Calculated energy above the bulk and mean nearest-neighbour distance of single layers that contain iodine

For 10 single layers that contain iodine, I calculated the energy above the bulk and mean nearest-neighbour distance with PET-MAD-S 1.6+D3(BJ) as implemented in UPET 0.3.1. The results are collected in the following table.

| crystal | energy above the bulk (J/m²) | mean nearest-neighbour distance (Å) |
|---|---|---|
| BiTeI | 0.275 | 3.114 |
| ZnAl2P2I2 | 0.286 | 2.385 |
| Tl2Pt4Bi3I3 | 0.431 | 2.753 |
| BiI3 | 0.184 | 3.091 |
| KYI2F2 | 0.642 | 2.628 |
| PbI2 | 0.178 | 3.244 |
| MgPb3I8 | 0.177 | 3.110 |
| TiIN | 0.355 | 2.271 |
| MgZnI4 | 0.219 | 2.862 |
| LaI3 | 0.166 | 3.191 |

The lowest energy above the bulk in this set is that of LaI3 (0.166 J/m²), and the highest is that of KYI2F2 (0.642 J/m²). As a rule, though with some exceptions, I find a lower energy above the bulk for crystals whose mean nearest-neighbour distance is larger. For BiTeI and BiI3, the trend is reversed: BiTeI has the larger mean nearest-neighbour distance of the two (3.114 Å and 3.091 Å), but the energy above the bulk of BiTeI (0.275 J/m²) is higher than that of BiI3 (0.184 J/m²).